Below are band gap and effective electron mass of 10 crystals that contain oxygen. The values come from LDA calculations run in SIESTA 5.4.2. Before this step, each structure was relaxed with r2SCAN. Unlike the other columns, mean atomic mass is fixed by the formula. LDA usually underestimates band gaps compared with measurement.

```
crystal	structure	mean atomic mass (u)	band gap (eV)	electron mass (mₑ)
B2O3	P3_121	13.9	6.2	1.6
Si3GeO8	Pmmm	23.7	3.8	0.5
ZrHf2GeO8	P-42m	54.1	3.8	1.6
HfO2	rutile	70.2	3.7	0.7
TiSiO4	P-3m1	23.3	3.2	1.2
SrZrO3	cubic perovskite	45.4	3.2	0.5
BaZrO3	cubic perovskite	55.3	3.0	0.5
Li3SbO4	P-43n	25.8	2.4	0.5
Rb3LiO2	Pn-3m	49.2	1.0	0.4
SnO2	rutile	50.2	0.8	0.2
```

Band gap and effective electron mass tend to rise together: where band gap is larger, effective electron mass is usually larger. The tendency does not hold for Si3GeO8 and TiSiO4. Despite a larger band gap (3.8 eV against 3.2 eV), Si3GeO8 has a smaller effective electron mass, 0.5 mₑ against 1.2 mₑ.